Young's modulus, bulk modulus, elastic constant C13 and minimum optical phonon frequency for a set of crystals of space group P3m1

Here you find 6 crystals of space group P3m1 with their Young's modulus, bulk modulus, elastic constant C13 and minimum optical phonon frequency, all calculated with PBE using GPAW 26.7.0.

```
crystal     Young's modulus (GPa)  bulk modulus (GPa)  C13 (GPa)  min. optical phonon at Γ (cm⁻¹)
Na3Li3Sb2                      28                21.9        4.3                               42
BeCd2Te2Se                     47                43.5       28.6                               28
SrAlCdSi2                      63                51.0       30.8                               74
AlIn2AsP2                      84                61.5       32.5                               44
VAlC2                         154               164.7       92.7                              124
WSiC2                         284               223.2      121.4                              150
```

The order by elastic constant C13 and the order by bulk modulus are identical for every crystal in the table. The bulk modulus ranges from 21.9 GPa for Na3Li3Sb2 up to 223.2 GPa for WSiC2.

Calculations of this kind do not tell us whether all of these crystals can be made, and some of them exist only on paper.